## Calculated minimum direct gaps for crystals that contain vanadium

For 6 crystals that contain vanadium I calculated the minimum direct gaps with PBE, using CP2K 2026.2, and collected the results in the table below. Before these calculations, the structures had been relaxed with a different method, LDA. The mean atomic mass isn't a calculated result. It follows directly from the chemical formula.

| crystal | structure | mean atomic mass (u) | minimum direct gap (eV) |
|---|---|---|---|
| Li2TaVO6 | C2/m | 34.2 | 1.733 |
| VCd2AsO7 | C2/m | 42.1 | 2.927 |
| Ta2VPO10 | Pm | 43.1 | 0.736 |
| TaVO5 | Pm | 44.6 | 1.339 |
| NaVSeS | P-6m2 | 46.2 | 0.164 |
| Ta2NbVO10 | Pm | 47.6 | 1.280 |

Of all the entries, NaVSeS has the smallest minimum direct gap (0.164 eV), while VCd2AsO7 has the largest (2.927 eV). There is a general tendency for the minimum direct gap to be smaller when the mean atomic mass is higher, but it is a tendency, not a strict rule. Compare VCd2AsO7 with Li2TaVO6. Although VCd2AsO7 has the higher mean atomic mass, 42.1 u against 34.2 u, its minimum direct gap of 2.927 eV is larger than that of Li2TaVO6, 1.733 eV.